Crystals that contain sulfur: calculated volume per atom and density

Here we look at 9 crystals that contain sulfur. Their volume per atom and density, as listed below, are results of calculations with PBE, performed in VASP 6.6.1. Unlike the other columns, the mean atomic mass does not come from the calculations but from the formula of each crystal.

| crystal | volume per atom (Å³) | mean atomic mass (u) | density (g/cm³) |
|---|---|---|---|
| CuS3 (Cu3Au type) | 15.77 | 40 | 4.21 |
| NbInS4 (P4/mmm) | 21.07 | 56 | 4.41 |
| Sn4SeS3 (I4/mmm) | 25.76 | 81 | 5.24 |
| Sn2TeS (P-6m2) | 29.25 | 99 | 5.64 |
| Zr3S2 (R-3m) | 19.42 | 68 | 5.78 |
| TlMoS2 (P4/mmm) | 23.68 | 91 | 6.39 |
| BiSbS4 (F-43m) | 19.76 | 76 | 6.43 |
| Cd2SO (P-6m2) | 17.48 | 68 | 6.48 |
| Ag2PdS2 (P-3m1) | 18.37 | 77 | 6.98 |

The volume per atom ranges from 15.77 Å³ for CuS3 to 29.25 Å³ for Sn2TeS. The table suggests a connection between mean atomic mass and volume per atom. Crystals with a higher mean atomic mass usually show a larger volume per atom as well. The tendency does not hold for every pair. Compare Ag2PdS2 and NbInS4: Ag2PdS2 has the higher mean atomic mass (77 u against 56 u), while its volume per atom is smaller (18.37 Å³ against 21.07 Å³).